### Table: density of states near the Fermi level and volume per atom of crystals that contain hafnium

The 10 crystals that contain hafnium in the following table were each treated with PBEsol in the unnamed code, and the table shows the calculated density of states near the Fermi level and volume per atom.

<table>
<tr><th>crystal</th><th>DOS within 0.2 eV of the Fermi level (states/eV per atom)</th><th>volume per atom (Å³)</th></tr>
<tr><td>ZrHf3 (Pmm2)</td><td>0.8</td><td>21.824</td></tr>
<tr><td>HfTaGe (I4/mmm)</td><td>0.5</td><td>17.886</td></tr>
<tr><td>ZrHfTa2Si2 (Fmm2)</td><td>0.5</td><td>16.938</td></tr>
<tr><td>HfTaN (P4/nmm)</td><td>0.5</td><td>14.168</td></tr>
<tr><td>Zr2Hf2CN3 (R3m)</td><td>0.3</td><td>11.836</td></tr>
<tr><td>HfNbC2 (R-3m)</td><td>0.3</td><td>11.566</td></tr>
<tr><td>Hf3NbN4 (Pmmm)</td><td>0.3</td><td>11.191</td></tr>
<tr><td>HfTi2CN2 (Imm2)</td><td>0.4</td><td>10.297</td></tr>
<tr><td>HfB2 (P6/mmm)</td><td>0.1</td><td>9.733</td></tr>
<tr><td>HfMo2Si2N5 (R3m)</td><td>0.3</td><td>9.278</td></tr>
</table>

The largest volume per atom here is that of ZrHf3, 21.824 Å³, and the smallest is found for HfMo2Si2N5, 9.278 Å³. The volume per atom and the density of states near the Fermi level broadly move together. A crystal with a larger volume per atom will usually have a higher density of states near the Fermi level, though not always. The trend does not hold everywhere. Compare Zr2Hf2CN3 and HfTi2CN2, with a volume per atom of 11.836 Å³ and 10.297 Å³ respectively. Although Zr2Hf2CN3 has the larger volume per atom, its density of states near the Fermi level of 0.3 states/eV per atom is lower than the 0.4 states/eV per atom found for HfTi2CN2.